# A table of mean nearest-neighbour distance and lattice parameter c for crystals of space group P6_3/mmc that contain iodine

What follows is a table of 10 crystals of space group P6_3/mmc that contain iodine together with their mean nearest-neighbour distance and lattice parameter c. The values are not measured but calculated, using PBE as implemented in GPAW 26.7.0.

\begin{tabular}{lrr}
\hline
crystal & mean nearest-neighbour distance (Å) & c (Å) \\
\hline
KMnI3 & 3.13 & 6.888 \\
CrHI & 2.09 & 6.973 \\
NiHI & 1.92 & 6.440 \\
InI & 3.44 & 7.005 \\
VHI & 2.11 & 7.143 \\
TiHI & 2.15 & 7.306 \\
RbNiI3 & 3.02 & 6.812 \\
CsMnI3 & 3.16 & 6.965 \\
MnHI & 2.15 & 7.055 \\
CsCuI3 & 3.07 & 7.001 \\
\hline
\end{tabular}

Among these crystals the mean nearest-neighbour distance is largest for InI, at 3.44 Å, and smallest for NiHI, at 1.92 Å. As far as this set of crystals is concerned, the mean nearest-neighbour distance gives no clear indication of the lattice parameter c.